**Crystals of space group P3m1 and their calculated mean nearest-neighbour distance, formation energy and effective electron mass**

The table below lists the mean nearest-neighbour distance, formation energy and effective electron mass of 10 crystals of space group P3m1, as calculated with PBEsol in VASP.

```
crystal	mean nearest-neighbour distance (Å)	formation energy (eV/atom)	electron mass (mₑ)
YSc2In3N6	2.30	-0.91	0.498
Sc5BN6	1.96	-1.43	0.406
Mg6SeS5	2.45	-1.38	0.241
CaZn2CdO4	2.04	-1.66	0.236
Zn6CdHgS8	2.35	-0.69	0.158
Zn3Cd3SeS5	2.38	-0.67	0.125
Ga5InN6	1.96	-0.48	0.118
Zn3Se2S	2.38	-0.70	0.117
MgCd5Se3S3	2.54	-0.70	0.101
BeCd2Te2Se	2.57	-0.30	0.100
```

The effective electron mass ranges from 0.100 mₑ for BeCd2Te2Se to 0.498 mₑ for YSc2In3N6. The formation energy and the effective electron mass tend to move in opposite directions: where the formation energy is higher, the effective electron mass is mostly smaller.

The tendency does not hold in every case. Compare YSc2In3N6 and CaZn2CdO4: the former has the higher formation energy (-0.91 eV/atom against -1.66 eV/atom), but its effective electron mass is larger (0.498 mₑ against 0.236 mₑ). Consider, too, Zn3Cd3SeS5 and MgCd5Se3S3. Here Zn3Cd3SeS5 has the higher formation energy, -0.67 eV/atom against -0.70 eV/atom, while its effective electron mass of 0.125 mₑ is larger than that of MgCd5Se3S3 (0.101 mₑ). The 3 crystals that contain nitrogen have a mean effective electron mass of 0.341 mₑ, the others one of 0.154 mₑ.

Calculations of this kind leave open whether every one of these crystals can be made, and some of them exist only on paper.